For 10 crystals that contain zinc we calculated the minimum optical phonon frequency, shear modulus and maximum zone-centre phonon frequency without LO shift with PET-OMAD-S, using UPET 0.3.1, and the results are collected in the table below.

| crystal | structure | min. optical phonon at Γ (cm⁻¹) | shear modulus (GPa) | max. phonon at Γ, no LO shift (cm⁻¹) |
|---|---|---|---|---|
| ZnHg3Te4 | P-4m2 | 13.47 | 14 | 172.4 |
| Zn2Cd3HgTe6 | Cm | 21.13 | 15 | 175.7 |
| Mg2ZnPbTe4 | Cm | 30.33 | 9 | 256.9 |
| CaZn2Ge2 | P4/nmm | 32.99 | 18 | 259.9 |
| Zn2SiSnBi4 | I-4 | 28.41 | 17 | 281.9 |
| Zn2Hg2SeS3 | P3m1 | 21.43 | 21 | 310.2 |
| Mg2Zn2CdSe5 | I-4m2 | 40.08 | 18 | 324.3 |
| CaZn2SbN | Pmmm | 71.17 | 43 | 335.0 |
| MgZn3Hg2S6 | Cm | 20.73 | 22 | 367.2 |
| Ca2ZnH6 | I4/mmm | 99.38 | 35 | 1391.1 |

As a rule, though not in every case, the crystals with a higher shear modulus are also those with a higher maximum zone-centre phonon frequency without LO shift. ZnHg3Te4 and Mg2ZnPbTe4 go against this tendency: with a shear modulus of 14 GPa, ZnHg3Te4 exceeds Mg2ZnPbTe4 (9 GPa) in this respect, yet its maximum zone-centre phonon frequency without LO shift, 172.4 cm⁻¹, is lower than that of Mg2ZnPbTe4, 256.9 cm⁻¹.